Crystals of space group Pbam and their calculated band gap on the k-point mesh and maximum atomic spin moment

Calculations with r2SCAN, carried out in VASP 6.6.1, provide the band gap on the k-point mesh and maximum atomic spin moment of the 16 crystals of space group Pbam listed in the table below. Prior to these calculations, the crystal structures were relaxed with PBE+U. Zero stands for any gap under 0.1 eV. The mean atomic mass listed in the table is not a result of the calculations but follows directly from the chemical formula.

| crystal | gap on the k-point mesh (eV) | max. spin moment of an atom (μB) | mean atomic mass (u) |
|---|---|---|---|
| MnHg2F4 | 1.00 | 4.59 | 76.02 |
| Lu2Ni2O5 | 1.62 | 1.58 | 60.81 |
| Lu2Fe2O5 | 0.62 | 3.54 | 60.18 |
| Mn2Ga2Bi2O9 | 0.92 | 3.70 | 54.08 |
| Ga2Tl2Co2O9 | 0.00 | 0.06 | 54.00 |
| Cr4Bi2O9 | 0.14 | 2.93 | 51.33 |
| Mn2Al2Bi2O9 | 0.99 | 3.70 | 48.39 |
| V2In2Sb2O9 | 0.83 | 1.80 | 47.94 |
| CsCrOF3 | 0.80 | 2.07 | 42.98 |
| Sr2Ni2O5 | 0.00 | 1.04 | 41.40 |
| Mn4Sb2O9 | 0.00 | 4.07 | 40.48 |
| Cr4Sb2O9 | 0.24 | 2.97 | 39.70 |
| Y2Ga2Ni2O9 | 0.28 | 1.21 | 38.58 |
| Mn2Ga4O9 | 0.91 | 3.74 | 35.52 |
| Mn2Al4O9 | 0.65 | 3.75 | 24.12 |
| V2Al4O9 | 1.03 | 1.86 | 23.59 |

Among these crystals, the maximum atomic spin moment is largest for MnHg2F4 (4.59 μB) and smallest for Ga2Tl2Co2O9 (0.06 μB). The band gap on the k-point mesh does not appear to follow the maximum atomic spin moment in any consistent way across this set of crystals. Separating the 6 crystals that contain manganese from the remainder gives mean values of the maximum atomic spin moment of 3.93 μB and 1.91 μB, respectively.